**Net spin moments per atom in a set of crystals of two elements**

We used FLEUR with PW91 to calculate the net spin moments per atom of 14 crystals of two elements. The table shows what came out. Before these calculations, the crystal structures had been relaxed with PBE. The mean atomic mass in the table is not a calculated result, since it follows directly from the formula.

```json
[
  {"crystal": "Gd2O3 (P-3m1)", "net moment per atom (μB)": 2.800, "mean atomic mass (u)": 72.50},
  {"crystal": "Ni4Pt (R-3m)", "net moment per atom (μB)": 0.586, "mean atomic mass (u)": 85.97},
  {"crystal": "NbMn2 (P6_3/mmc)", "net moment per atom (μB)": 0.000, "mean atomic mass (u)": 67.59},
  {"crystal": "Co3Rh (R-3m)", "net moment per atom (μB)": 1.420, "mean atomic mass (u)": 69.93},
  {"crystal": "MnZn (CsCl type)", "net moment per atom (μB)": 0.001, "mean atomic mass (u)": 60.16},
  {"crystal": "FeCo (R-3m)", "net moment per atom (μB)": 2.061, "mean atomic mass (u)": 57.39},
  {"crystal": "MnCd (CsCl type)", "net moment per atom (μB)": 0.000, "mean atomic mass (u)": 83.67},
  {"crystal": "CoRu2 (CdI2 type)", "net moment per atom (μB)": 0.391, "mean atomic mass (u)": 87.02},
  {"crystal": "NiO (R-3m)", "net moment per atom (μB)": 0.000, "mean atomic mass (u)": 37.35},
  {"crystal": "CoPd3 (Cu3Au type)", "net moment per atom (μB)": 0.782, "mean atomic mass (u)": 94.55},
  {"crystal": "Fe3Pt (Cu3Au type)", "net moment per atom (μB)": 2.120, "mean atomic mass (u)": 90.65},
  {"crystal": "Co2Rh (CdI2 type)", "net moment per atom (μB)": 1.344, "mean atomic mass (u)": 73.59},
  {"crystal": "MnHg (CsCl type)", "net moment per atom (μB)": 0.000, "mean atomic mass (u)": 127.76},
  {"crystal": "Co3Pd (P-6m2)", "net moment per atom (μB)": 1.377, "mean atomic mass (u)": 70.80}
]
```

Although Gd2O3 and Co2Rh are very close in mean atomic mass, at 72.50 u and 73.59 u, their net spin moments per atom of 2.800 μB and 1.344 μB are far apart. We looked for a link between the mean atomic mass and the net spin moment per atom, but in this table there is no clear one.